Below are the bulk modulus, Debye temperature, Young's modulus and mean nearest-neighbour distance of 13 crystals of space group P3m1. All values come from calculations with PET-OMat-S in UPET.

| crystal | bulk modulus (GPa) | elastic Debye temperature (K) | Young's modulus (GPa) | mean nearest-neighbour distance (Å) |
|---|---|---|---|---|
| Li18Si3Ge5 | 36.3 | 448.2 | 65.61 | 2.567 |
| AlIn2Sb2P | 44.9 | 233.6 | 59.47 | 2.620 |
| MgCd5Se4S2 | 46.9 | 201.9 | 43.12 | 2.615 |
| VInSnC | 60.4 | 187.9 | 39.15 | 2.158 |
| Al2InBAs4 | 67.2 | 323.7 | 86.13 | 2.371 |
| Ga5InP6 | 71.9 | 388.1 | 110.53 | 2.393 |
| Al2AsP | 74.1 | 447.2 | 108.45 | 2.413 |
| Al2In4P3N3 | 85.9 | 317.2 | 81.15 | 2.211 |
| NiCu2Ir | 191.2 | 355.6 | 203.14 | 2.546 |
| ZrHf2TiC2N2 | 222.5 | 533.8 | 327.29 | 2.255 |
| LuSc3Os8 | 228.8 | 265.6 | 169.46 | 2.725 |
| Zr3TiRe8 | 248.6 | 269.5 | 172.27 | 2.746 |
| ZrTi3Re8 | 255.8 | 260.7 | 156.27 | 2.709 |

No crystal in the table has a bulk modulus above that of ZrTi3Re8, which is 255.8 GPa, and none has one below that of Li18Si3Ge5, which is 36.3 GPa. There is a general trend in the table. When the bulk modulus is higher, the Young's modulus is in most cases higher as well. Compare VInSnC with Li18Si3Ge5: the bulk modulus is higher for VInSnC (60.4 GPa) than for Li18Si3Ge5 (36.3 GPa), while the Young's modulus of VInSnC (39.15 GPa) is lower than that of Li18Si3Ge5 (65.61 GPa). This is an exception to the tendency. The tendency is broken once more by ZrTi3Re8 and NiCu2Ir. For ZrTi3Re8 we find a bulk modulus of 255.8 GPa, and for NiCu2Ir one of 191.2 GPa, so ZrTi3Re8 has the higher bulk modulus. Its Young's modulus, however, is 156.27 GPa and therefore lower than the 203.14 GPa found for NiCu2Ir.